Calculations with optB88-vdW, run in SIESTA 5.4.2, provide the band gap and volume per atom of the 10 crystals of four elements below. The formula of each crystal fixes its mean atomic mass, so this column is not a calculated result.

| crystal | structure | band gap (eV) | volume per atom (Å³) | mean atomic mass (u) |
|---|---|---|---|---|
| MgGePN | P3m1 | 1.3 | 17.47 | 35.48 |
| V2Fe2BiAs | P-4m2 | 0.2 | 15.75 | 82.91 |
| Ga2In2AsP3 | Pm | 0.0 | 24.87 | 67.12 |
| ZnHg6Te6Se | R3m | 0.0 | 34.74 | 150.96 |
| BaSrZr2S6 | P-6m2 | 0.0 | 25.09 | 59.98 |
| HfNbSi2C4 | P3m1 | 0.0 | 13.02 | 46.95 |
| Cu2HgSnS4 | I-42m | 0.0 | 22.41 | 71.83 |
| Ti2WMoSi8 | C222 | 0.0 | 14.22 | 50.02 |
| CoBiSO2 | Pmm2 | 0.0 | 15.22 | 66.39 |
| AlBiSb2Te6 | R3m | 0.0 | 33.30 | 124.51 |

Crystals with a higher mean atomic mass tend to have a larger volume per atom as well, though not in every case. One exception involves V2Fe2BiAs and BaSrZr2S6. The mean atomic mass of V2Fe2BiAs (82.91 u) exceeds that of BaSrZr2S6 (59.98 u), while its volume per atom (15.75 Å³) is smaller than that of BaSrZr2S6 (25.09 Å³). The tendency fails for Ti2WMoSi8 and MgGePN too. Here Ti2WMoSi8 has the higher mean atomic mass, 50.02 u against 35.48 u, but its volume per atom (14.22 Å³) is smaller than that of MgGePN (17.47 Å³). The table places ZnHg6Te6Se at the top in volume per atom with 34.74 Å³ and HfNbSi2C4 at the bottom with 13.02 Å³. Ga2In2AsP3 and CoBiSO2 have nearly the same mean atomic mass (67.12 u and 66.39 u) but clearly different volumes per atom (24.87 Å³ and 15.22 Å³).